### Computed ionisation energy, band gap and electron affinity of films that contain oxygen

Quantum ESPRESSO calculations at the PBE level provide the ionisation energy, band gap and electron affinity listed here for 15 films that contain oxygen. Relaxation of the structures had been done with PBEsol in advance.

| crystal | crystal structure | film | ionisation energy (eV) | band gap (eV) | electron affinity (eV) |
|---|---|---|---|---|---|
| Y2Al8O15(0001) | – | 11 Å, Y at the surface | 1.7 | 0.533 | 1.182 |
| BaO(110) | rock salt | 9.8 Å | 2.6 | 1.343 | 1.276 |
| Sc2Al8O15(0001) | – | 11 Å, Sc at the surface | 3.0 | 1.828 | 1.137 |
| ZrO2(010) | P2_1/c | 10.4 Å | 3.6 | 1.947 | 1.606 |
| MgZnO2(11-20) | – | 8 Å, Mg at the surface | 4.7 | 0.956 | 3.696 |
| Cu2O(111) | Pn-3m | 9.8 Å | 4.8 | 0.585 | 4.179 |
| ZrHfO4(010) | P2_1/m | 5.2 Å | 5.3 | 3.002 | 2.342 |
| Al2O3(0001) | R-3c | 8.7 Å | 6.6 | 4.846 | 1.742 |
| SiGeN2O(100) | – | 10 Å, N at the surface | 6.7 | 2.925 | 3.818 |
| SiO2(001) | rutile | 4.0 Å | 6.9 | 1.993 | 4.905 |
| HfO2(001) | P2_1/c | 10.3 Å | 7.1 | 3.791 | 3.260 |
| GeO2(101) | – | 7 Å, O at the surface | 7.3 | 2.310 | 4.982 |
| SnO2(0001) | P3_121 | 10.4 Å | 7.3 | 1.852 | 5.465 |
| ZrGeO4(100) | Cmmm | 13.1 Å | 7.7 | 1.225 | 6.500 |
| CO2(0001) | P3_221 | 4.6 Å | 9.2 | 5.450 | 3.786 |

Electron affinity ranges from 1.137 eV for Sc2Al8O15(0001) to 6.500 eV for ZrGeO4(100). Ionisation energy and electron affinity tend to rise together here: a larger electron affinity mostly comes with a higher ionisation energy. Not every pair follows this. For Cu2O(111), the electron affinity is larger than for HfO2(001) (4.179 eV against 3.260 eV), but the ionisation energy is lower (4.8 eV against 7.1 eV). Averaged over the 3 crystals that contain aluminium, the electron affinity is 1.354 eV. For the rest it is 3.818 eV.